Density, formation energy and volume per atom of crystals of space group P3m1

The table lists density, formation energy and volume per atom for 12 crystals of space group P3m1. All values were calculated at the PBE level with Quantum ESPRESSO.

| crystal | density (g/cm³) | formation energy (eV/atom) | volume per atom (Å³) |
|---|---|---|---|
| MgBeO2 | 2.820 | -2.50 | 9.62 |
| TaMo7N8 | 9.825 | -0.50 | 10.19 |
| Ga2InBN4 | 5.887 | -0.11 | 11.32 |
| Hf5NbCN5 | 12.611 | -1.51 | 11.71 |
| NaMn7O7F | 3.962 | -1.46 | 14.11 |
| Ga8P3N5 | 5.031 | -0.23 | 14.87 |
| AlB2AsP2 | 3.344 | -0.18 | 15.35 |
| InAg2Au | 11.295 | 0.01 | 19.39 |
| Si3Ge | 3.079 | 0.03 | 21.15 |
| AlGa5Sb3As3 | 4.981 | -0.23 | 26.83 |
| SiSn3 | 4.950 | 0.13 | 32.22 |
| GeSn2Pb3 | 6.750 | 0.20 | 38.20 |

GeSn2Pb3 has the largest volume per atom here (38.20 Å³). MgBeO2 has the smallest (9.62 Å³). On the whole, the volume per atom is larger in crystals whose formation energy is higher. Ga2InBN4 breaks the pattern when set beside Ga8P3N5. Its formation energy is higher (-0.11 eV/atom against -0.23 eV/atom). Its volume per atom, however, is smaller (11.32 Å³ against 14.87 Å³). Averaged over the 4 crystals that contain nitrogen, the volume per atom is 12.02 Å³. For the rest it is 22.11 Å³.